### Crystals that contain germanium: longitudinal speed of sound, Poisson's ratio and Debye temperature

Listed below are the longitudinal speed of sound, Poisson's ratio and Debye temperature of 10 crystals that contain germanium. The numbers come from calculations with GFN1-xTB as the method and tblite as the code. Mean atomic masses were worked out from the formulas and do not depend on the method of calculation.

```
crystal            longitudinal speed of sound (km/s)  Poisson's ratio  mean atomic mass (u)  elastic Debye temperature (K)
Si2Ge3Sn3 (P3m1)                                3.717            0.409                 78.77                         164.16
Ge3Sn5 (P-43m)                                  3.988            0.354                101.43                         205.16
SiGe3Sn2 (Cm)                                   4.459            0.332                 80.57                         250.79
Si3Ge2SnC2 (Pmm2)                               6.127            0.329                 46.53                         405.48
Si3Ge2SnC2 (P3m1)                               5.842            0.327                 46.53                         380.55
Si9Ge2Sn (Fmm2)                                 6.266            0.326                 43.06                         367.23
Si3Ge2PbC2 (P3m1)                               5.309            0.318                 57.59                         346.54
SiGe (Pmma)                                     5.960            0.286                 50.36                         380.08
SiGe (P3m1)                                     5.949            0.285                 50.36                         380.10
SiGe (R-3m)                                     5.966            0.281                 50.36                         382.96
```

Crystals with a higher Debye temperature tend to have a higher longitudinal speed of sound as well. The Debye temperature of Si3Ge2SnC2 (P3m1) is higher than that of Si9Ge2Sn, 380.55 K compared with 367.23 K, and still its longitudinal speed of sound is lower: 5.842 km/s for Si3Ge2SnC2 (P3m1), 6.266 km/s for Si9Ge2Sn.